### Calculated minimum direct gaps of crystals of two elements

The following table gives the minimum direct gaps of 9 crystals of two elements, as calculated in ABINIT 10.8.3 with G0W0@PBE. The calculations were performed on crystal structures previously relaxed with r2SCAN+D3(BJ). The mean atomic mass column follows from the chemical formula and does not depend on the calculations.

| crystal | structure | mean atomic mass (u) | minimum direct gap (eV) |
|---|---|---|---|
| SnF4 | I4/mmm | 39 | 6.9 |
| HgSe | P3_221 | 140 | 1.5 |
| Li2S | rutile | 15 | 4.3 |
| HgS | P3_221 | 116 | 2.3 |
| SnSe2 | P6_3mc | 92 | 1.3 |
| HgBr2 | Cmc2_1 | 120 | 3.7 |
| HgTe | P3_221 | 164 | 1.1 |
| ZrSe2 | CdI2 type | 83 | 1.8 |
| HBr | Cmc2_1 | 40 | 7.2 |

- At the upper end of the minimum direct gap values is HBr, with 7.2 eV. At the lower end is HgTe, with 1.1 eV.
- The mean atomic mass and the minimum direct gap mostly move in opposite directions. A crystal with a higher mean atomic mass usually has a smaller minimum direct gap.
- One exception: HgBr2 has a higher mean atomic mass than SnSe2 (120 u against 92 u), while the minimum direct gap of HgBr2 is larger (3.7 eV against 1.3 eV).
- The series HgS 2.3 eV, HgSe 1.5 eV, HgTe 1.1 eV differs only in one element, taken further down the same group each time. Along it, the minimum direct gap decreases steadily.